I calculated formation energy, density and lattice parameter a for 9 crystals of the CsCl type with r2SCAN, using VASP. The results are collected in the table below.

| crystal | formation energy (eV/atom) | density (g/cm³) | a (Å) |
|---|---|---|---|
| PtIr | 0.42 | 21.3 | 3.115 |
| PtSi | -0.13 | 13.0 | 3.056 |
| FePd | -0.02 | 9.6 | 3.040 |
| RuSi | -0.64 | 8.6 | 2.916 |
| VMo | -0.13 | 8.5 | 3.060 |
| TiPd | -0.47 | 8.1 | 3.157 |
| YSb | -0.95 | 6.4 | 3.803 |
| KBr | -2.03 | 3.1 | 3.975 |
| NaO | -0.71 | 3.0 | 2.795 |

The density and the formation energy tend to rise together: a higher density usually comes with a higher formation energy. An exception is PtSi: its density (13.0 g/cm³) is higher than that of FePd (9.6 g/cm³), yet its formation energy (-0.13 eV/atom) is lower than that of FePd (-0.02 eV/atom). Of all the crystals, PtIr has the highest density, at 21.3 g/cm³, and NaO has the lowest, at 3.0 g/cm³.